Using Quantum ESPRESSO 7.5 at the PBEsol level, we obtain the net spin moment per atom and Fermi velocity of 12 crystals that contain manganese, listed in the table.

| crystal | net moment per atom (μB) | mean Fermi velocity (×10⁵ m/s) |
|---|---|---|
| MnTe (wurtzite) | 2.5 | 1.3 |
| MnBi (NiAs type) | 1.7 | 5.8 |
| MnCdSeS (R3m) | 1.2 | 3.3 |
| MnNi2Pt (R-3m) | 1.1 | 2.5 |
| MnInNiPt (F-43m) | 1.1 | 5.4 |
| MnPt2Sb (Heusler) | 1.1 | 5.6 |
| MnInAgPd (F-43m) | 1.0 | 6.7 |
| MnFeCoNi (P2/m) | 1.0 | 2.3 |
| MnPdTe2 (P-3m1) | 0.9 | 5.6 |
| MnB (Cmcm) | 0.8 | 2.8 |
| MnCoSn2 (Heusler) | 0.7 | 2.1 |
| MnMo (Cmmm) | 0.7 | 4.2 |

In this table the Fermi velocity and the net spin moment per atom show no clear relation.